Table of volume per atom, minimum optical phonon frequency, maximum zone-centre phonon frequency without LO shift and density of states near the Fermi level for crystals of three elements

For 8 crystals of three elements, the volume per atom, minimum optical phonon frequency, maximum zone-centre phonon frequency without LO shift and density of states near the Fermi level were calculated with PBEsol using the unnamed plane-wave code, and the results are collected in the following table.

```
crystal    structure  volume per atom (Å³)  min. optical phonon at Γ (cm⁻¹)  max. phonon at Γ, no LO shift (cm⁻¹)  DOS within 0.2 eV of the Fermi level (states/eV per atom)
InAg2Ge       P4/mmm                  18.6                               63                                148.72                                                       0.35
TiTaGe2         P4mm                  16.2                              124                                318.34                                                       0.58
TaAlCu2       P4/mmm                  13.6                              134                                295.47                                                       0.48
Al3CuRu2        Cmmm                  13.0                              133                                391.26                                                       0.32
Ni5Si3Ge2     P4/mmm                  11.7                              -27                                364.24                                                       0.34
HfTiC2        P4/nmm                  11.1                              127                                690.10                                                       0.15
Nb5C2N3        P-6m2                  10.9                              100                                679.25                                                       0.44
WMo2C3         P-6m2                  10.2                              170                                724.49                                                       0.19
```

A higher density of states near the Fermi level usually goes together with a lower maximum zone-centre phonon frequency without LO shift in this table. Not every pair follows this rule. With 0.58 states/eV per atom against 0.35 states/eV per atom, TiTaGe2 has a higher density of states near the Fermi level than InAg2Ge, but its maximum zone-centre phonon frequency without LO shift is higher: 318.34 cm⁻¹ compared with 148.72 cm⁻¹. Grouping the table shows a difference in density of states near the Fermi level: a mean of 0.26 states/eV per atom for the 3 crystals that contain carbon, and 0.41 states/eV per atom for the rest.

Imaginary phonon frequencies are listed in the table as negative numbers. Where such a value appears, the structure is not stable in the form given.